**Crystals with the Heusler structure that contain aluminium: calculated longitudinal speed of sound, density, Poisson's ratio and lattice parameter a**

For 11 crystals with the Heusler structure that contain aluminium I calculated the longitudinal speed of sound, density, Poisson's ratio and lattice parameter a with MACE-MPA-0 in MACE 0.3.16. The results are in the table that follows.

| crystal | longitudinal speed of sound (km/s) | density (g/cm³) | Poisson's ratio | a (Å) |
|---|---|---|---|---|
| TaAlFe2 | 6.4 | 10.265 | 0.290 | 5.91 |
| Al2CoPt | 5.0 | 9.749 | 0.394 | 5.94 |
| AlRu2Mo | 6.2 | 9.446 | 0.378 | 6.11 |
| Al2NiW | 5.1 | 9.132 | 0.397 | 6.00 |
| TaAl2Ni | 4.6 | 8.575 | 0.430 | 6.10 |
| Al2RhRu | 7.1 | 7.927 | 0.232 | 6.00 |
| NbAlFe2 | 7.4 | 7.394 | 0.267 | 5.93 |
| VAlFe2 | 7.7 | 6.709 | 0.255 | 5.73 |
| VMn2Al | 6.8 | 6.408 | 0.290 | 5.80 |
| Al2CoCu | 6.4 | 6.034 | 0.337 | 5.79 |
| LiAl2Co | 7.0 | 4.004 | 0.225 | 5.84 |

Longitudinal speed of sound and Poisson's ratio broadly move in opposite directions. Most crystals with a higher longitudinal speed of sound have a lower Poisson's ratio. Not every crystal fits. Compared with LiAl2Co, NbAlFe2 has a higher longitudinal speed of sound (7.4 km/s versus 7.0 km/s) but a higher Poisson's ratio (0.267 versus 0.225). I find the highest Poisson's ratio for TaAl2Ni, 0.430, and the lowest Poisson's ratio for LiAl2Co, 0.225. The series VAlFe2 0.255, NbAlFe2 0.267, TaAlFe2 0.290 changes one element down a group of the periodic table, and each step raises the Poisson's ratio. Mean Poisson's ratio: 0.271 for the 3 crystals that contain iron, 0.335 for the others.